For 16 crystals of space group Immm, we calculated the formation energy and volume per atom with PBEsol, using SIESTA, and gathered the results in the table. Mean atomic masses need no calculations of this kind, since the formula fixes them.

```
crystal    formation energy (eV/atom)  volume per atom (Å³)  mean atomic mass (u)
ReW3                           0.0394                15.482                 184.4
La3Ag4Sn4                     -0.6111                24.599                 120.3
Cs2PtS2                       -1.1435                27.496                 105.0
InBi2N3                        0.3636                15.511                  95.8
CuPb2O3                       -0.9693                14.800                  87.7
NiPt2Si6                      -0.4517                15.069                  68.6
TaNb2C3                       -0.6975                11.069                  67.1
W3SnO8                        -1.8453                11.704                  66.5
NiCu2                          0.0343                10.889                  61.9
WSn3O8                        -1.7152                12.681                  55.7
NiPd2Si6                      -0.3085                14.927                  48.9
Sc3In2N5                      -1.3914                11.886                  43.5
Li9BiSb2                      -0.6323                17.729                  42.9
TiRu3O8                       -1.6320                10.435                  39.9
TiGe3O8                       -1.9889                 9.901                  32.8
Mg3Zn2O5                      -2.4225                 9.528                  28.4
```

Of all the crystals here, Cs2PtS2 has the largest volume per atom (27.496 Å³) and Mg3Zn2O5 the smallest (9.528 Å³). Here mean atomic mass and volume per atom go hand in hand. Where the mean atomic mass is higher, the volume per atom is usually larger too. The trend does not hold for TaNb2C3 and Li9BiSb2. With 67.1 u against 42.9 u, TaNb2C3 is the one whose mean atomic mass is higher, but its volume per atom is smaller (11.069 Å³ against 17.729 Å³). Split the table in two. The 6 crystals that contain oxygen average 11.508 Å³ in volume per atom, the others 16.466 Å³.